### Computed band gap and energy above the bulk across single layers

Below are 7 single layers with their band gap and energy above the bulk. Each value was computed in Quantum ESPRESSO at the rev-vdW-DF2 level.

| crystal | band gap (eV) | energy above the bulk (J/m²) |
|---|---|---|
| YVS6 | 0.0 | 0.40 |
| ZnPtO2 | 0.7 | 0.50 |
| FeCoPBr | 0.0 | 0.49 |
| Bi2Se3 | 0.9 | 0.31 |
| TaInPI | 0.0 | 0.34 |
| AlB5N6 | 3.2 | 0.48 |
| GaAsTeSe2 | 0.0 | 0.34 |

The energy above the bulk spans from 0.31 J/m² for Bi2Se3 to 0.50 J/m² for ZnPtO2. Sorting by band gap does not sort the energy above the bulk in any clear way.